## Films with (10-10) faces that contain silicon and their calculated density of states near the Fermi level and surface energy

Listed here are 8 films with (10-10) faces that contain silicon with their density of states near the Fermi level and surface energy, calculated at the PBE level using the unnamed plane-wave code.

| crystal | crystal structure | film | DOS within 0.2 eV of the Fermi level (states/eV per atom) | surface energy (J/m²) |
|---|---|---|---|---|
| Ni3W2Si(10-10) | P6_3/mmc | 12.3 Å | 1.127 | 2.9 |
| TiCoSi(10-10) | P-62m | 10.4 Å | 1.040 | 2.8 |
| TiReSi(10-10) | P-62m | 7.9 Å | 0.803 | 2.7 |
| Zr3VRu3Si2(10-10) | P-62m | 17.2 Å | 0.791 | 2.5 |
| NbReSi(10-10) | P-62m | 11.9 Å | 0.524 | 2.6 |
| Co2NiSi6(10-10) | P-3m1 | 13.2 Å | 0.382 | 1.8 |
| NiPdSi(10-10) | P-62m | 21.2 Å | 0.290 | 1.7 |
| PdPtSi(10-10) | P-62m | 16.8 Å | 0.255 | 1.5 |

Where one crystal has a higher density of states near the Fermi level than another, its surface energy is in most cases higher too. Zr3VRu3Si2(10-10) does not fit this tendency: its density of states near the Fermi level is higher than that of NbReSi(10-10) (0.791 states/eV per atom against 0.524 states/eV per atom), yet its surface energy is lower (2.5 J/m² against 2.6 J/m²). At 1.127 states/eV per atom, the density of states near the Fermi level of Ni3W2Si(10-10) is the highest in the set. The lowest density of states near the Fermi level belongs to PdPtSi(10-10), with 0.255 states/eV per atom.